Listed here are 8 crystals of space group Cmcm with their phonon-limited resistivity at 300 K, mean nearest-neighbour distance and electron mean free path at 300 K, as calculated with r2SCAN in the unnamed code.

```
crystal,resistivity from phonons at 300 K (μΩ cm),mean nearest-neighbour distance (Å),electron mean free path at 300 K (nm)
Ta3Mo,16.7,2.800,5
Nb3Mo,14.7,2.779,5
HfGe,27.2,2.659,8
V3Mo,26.0,2.560,3
TiGe,40.3,2.560,6
TiV2C,48.0,2.217,3
HfB,17.4,2.209,7
MoB,12.8,2.081,6
```

The electron mean free path at 300 K does not follow the mean nearest-neighbour distance in any clear way here. Compare TiV2C and HfB: similar mean nearest-neighbour distance, 2.217 Å and 2.209 Å, but distinctly different electron mean free path at 300 K, 3 nm and 7 nm.